Computed product of resistivity and mean free path and c-axis Drude plasma energy of crystals with the hcp structure

Here are 12 crystals with the hcp structure with their product of resistivity and mean free path and c-axis Drude plasma energy, calculated with PBEsol using ABINIT 10.8.3.

```
crystal  resistivity × mean free path (×10⁻¹⁶ Ω m²)  c-axis Drude plasma energy (eV)
Al                                             4.76                            13.24
Os                                             5.49                             9.51
Re                                             5.83                             8.85
Zn                                             8.62                            10.14
Sc                                             8.71                             5.10
Mg                                             9.35                             8.17
Li                                             9.67                             6.52
Y                                              9.83                             5.22
Tl                                            10.87                             8.67
Zr                                            12.49                             4.49
Hf                                            13.55                             4.42
Ca                                            21.80                             3.77
```

Broadly speaking, a crystal with a higher c-axis Drude plasma energy has a smaller product of resistivity and mean free path, but the pattern is not strict. Against this, Tl has a higher c-axis Drude plasma energy than Sc (8.67 eV against 5.10 eV), while its product of resistivity and mean free path is larger: 10.87 ×10⁻¹⁶ Ω m² against 8.71 ×10⁻¹⁶ Ω m². Al has the highest c-axis Drude plasma energy in the table, at 13.24 eV, and Ca the lowest, at 3.77 eV.